# Band gap and volume per atom for a set of crystals that contain oxygen

We consider here 16 crystals that contain oxygen, whose band gap and volume per atom were computed with rev-vdW-DF2 in VASP and are listed in the table that follows. It should be borne in mind that the mean atomic mass follows from the formula rather than from the calculations.

| crystal | structure | band gap (eV) | volume per atom (Å³) | mean atomic mass (u) |
|---|---|---|---|---|
| NiH12N6O4 | C2/m | 0.925 | 8.08 | 9.51 |
| Si2H2O3 | R-3 | 6.132 | 12.44 | 15.17 |
| CuH4Cl2O2 | Pmna | 0.575 | 12.16 | 18.94 |
| LiCoPO4 | Pnma | 0.288 | 9.85 | 22.98 |
| TeH2O4 | P2_12_12_1 | 1.494 | 11.33 | 27.66 |
| Ni3CuO4 | I4/mmm | 0.000 | 9.16 | 37.95 |
| AuO2F6 | P-1 | 0.000 | 12.97 | 38.11 |
| ZnCuO2 | P4/nmm | 0.000 | 12.34 | 40.23 |
| ZrHfMo4O16 | C2/m | 2.977 | 14.96 | 41.34 |
| MgCdO2 | P4/mmm | 0.000 | 12.32 | 42.18 |
| LaScO3 | P-6m2 | 1.475 | 18.65 | 46.37 |
| AlIrO4 | I4_1md | 0.000 | 9.92 | 47.20 |
| TeO2 | Aea2 | 0.000 | 13.96 | 53.20 |
| VPbO3 | P4mm | 0.279 | 13.50 | 61.23 |
| CoBiSO2 | Pmm2 | 0.000 | 14.90 | 66.39 |
| Sn6O | P-31c | 0.000 | 24.02 | 104.04 |

Of the crystals in the table, Sn6O has the largest volume per atom, at 24.02 Å³, and NiH12N6O4 the smallest, at 8.08 Å³. In most cases, the crystal with the higher mean atomic mass of a given pair is also the one with the larger volume per atom. Compare AlIrO4 with Si2H2O3. With 47.20 u against 15.17 u, AlIrO4 has a higher mean atomic mass, yet its volume per atom of 9.92 Å³ is smaller than the 12.44 Å³ of Si2H2O3. Likewise, Ni3CuO4 has a higher mean atomic mass than CuH4Cl2O2 (37.95 u and 18.94 u respectively), but the volume per atom of Ni3CuO4, at 9.16 Å³, is smaller than that of CuH4Cl2O2, at 12.16 Å³. A similar mean atomic mass does not guarantee a similar volume per atom: LaScO3 (46.37 u) and AlIrO4 (47.20 u) have volumes per atom of 18.65 Å³ and 9.92 Å³ respectively.